## Table of volume per atom and density: crystals of space group I4/mcm

Listed below are 7 crystals of space group I4/mcm together with their volume per atom and density. The values come from CHGNet 0.3.0 calculations performed in the chgnet package. The mean atomic mass is not a calculated result but follows directly from the chemical formula.

```
crystal	volume per atom (Å³)	density (g/cm³)	mean atomic mass (u)
RuPbO3	12.630	9.368	71.3
MnSn2	19.826	8.162	97.5
CoGe2	14.283	7.913	68.1
MnGe2	14.497	7.644	66.7
ZnPbTe2	29.885	7.331	131.9
MnFe4B2P	9.552	7.191	41.4
MnSi2	12.420	4.952	37.0
```

In general, the volume per atom rises with the mean atomic mass, though not in every case. A case that does not fit is the comparison of RuPbO3 (mean atomic mass 71.3 u, volume per atom 12.630 Å³) with MnGe2 (mean atomic mass 66.7 u, volume per atom 14.497 Å³), where the higher mean atomic mass is accompanied by a smaller volume per atom.